Effective electron mass, minimum direct gap and effective hole mass in a set of crystals of three elements

Below are the effective electron mass, minimum direct gap and effective hole mass of 8 crystals of three elements. All values were calculated with SCAN in VASP. The crystal structures had been relaxed with r2SCAN+rVV10 before these calculations.

```json
[
  {"crystal": "W3Te4Se2 (P3m1)", "electron mass (mₑ)": 0.40, "minimum direct gap (eV)": 0.3, "hole mass (mₑ)": 0.60},
  {"crystal": "Ge2TeSe (Pmn2_1)", "electron mass (mₑ)": 0.32, "minimum direct gap (eV)": 0.7, "hole mass (mₑ)": 0.21},
  {"crystal": "Ge4TeSe3 (Pm)", "electron mass (mₑ)": 0.29, "minimum direct gap (eV)": 0.9, "hole mass (mₑ)": 0.37},
  {"crystal": "AlSnTe3 (P-31m)", "electron mass (mₑ)": 0.10, "minimum direct gap (eV)": 0.9, "hole mass (mₑ)": 0.52},
  {"crystal": "WMoTe4 (P-6m2)", "electron mass (mₑ)": 0.48, "minimum direct gap (eV)": 1.0, "hole mass (mₑ)": 0.50},
  {"crystal": "WMoSe4 (P-6m2)", "electron mass (mₑ)": 0.55, "minimum direct gap (eV)": 1.3, "hole mass (mₑ)": 0.91},
  {"crystal": "WMoS4 (P-6m2)", "electron mass (mₑ)": 0.64, "minimum direct gap (eV)": 1.5, "hole mass (mₑ)": 0.72},
  {"crystal": "PtSnS4 (P2/m)", "electron mass (mₑ)": 0.54, "minimum direct gap (eV)": 1.7, "hole mass (mₑ)": 0.82}
]
```

WMoSe4 has the largest effective hole mass in the table, 0.91 mₑ, and Ge2TeSe has the smallest, 0.21 mₑ. The effective electron mass and the effective hole mass tend to rise together: a larger effective electron mass usually goes with a larger effective hole mass. Ge2TeSe and AlSnTe3 break the pattern. The effective electron mass is 0.32 mₑ for Ge2TeSe and 0.10 mₑ for AlSnTe3, yet the effective hole mass of Ge2TeSe, 0.21 mₑ, is smaller than the 0.52 mₑ of AlSnTe3. For the 5 crystals that contain tellurium, the mean effective hole mass comes to 0.44 mₑ. The remaining crystals have a mean of 0.82 mₑ.